## Crystals that contain tellurium: volume per atom and density

The volume per atom and density given here for 9 crystals that contain tellurium were obtained by calculation, using PBE as implemented in VASP. The mean atomic mass needs no calculation. It is given by the formula of each crystal.

| crystal | structure | volume per atom (Å³) | mean atomic mass (u) | density (g/cm³) |
|---|---|---|---|---|
| Na6P2Te | P4/mmm | 29.17 | 36.4 | 2.1 |
| Sn3TeO2 | P-6m2 | 21.67 | 86.0 | 6.6 |
| Zn3BeTe4 | Pmn2_1 | 27.63 | 89.4 | 5.4 |
| NbMo3Te8 | P-6m2 | 27.44 | 116.8 | 7.1 |
| PdSbTe | P4/nmm | 25.04 | 118.6 | 7.9 |
| LaTe4 | F-43m | 37.83 | 129.9 | 5.7 |
| BaTe | I-4m2 | 51.02 | 132.5 | 4.3 |
| PtMoTe3 | R-3m | 27.31 | 134.8 | 8.2 |
| Re2Te | Pnnm | 17.18 | 166.7 | 16.1 |

The largest volume per atom in the table belongs to BaTe, at 51.02 Å³. The smallest belongs to Re2Te, at 17.18 Å³. The volume per atom and the density tend to run in opposite directions here: a larger volume per atom usually comes with a lower density. Not every pair follows the trend. PtMoTe3, whose volume per atom is larger than that of Sn3TeO2 (27.31 Å³ versus 21.67 Å³), has a density of 8.2 g/cm³, which is higher than the 6.6 g/cm³ found for Sn3TeO2. The heavier atoms of PtMoTe3 account for its higher density. At 134.8 u on average against 86.0 u for Sn3TeO2, they outweigh the effect of the larger volume per atom in PtMoTe3.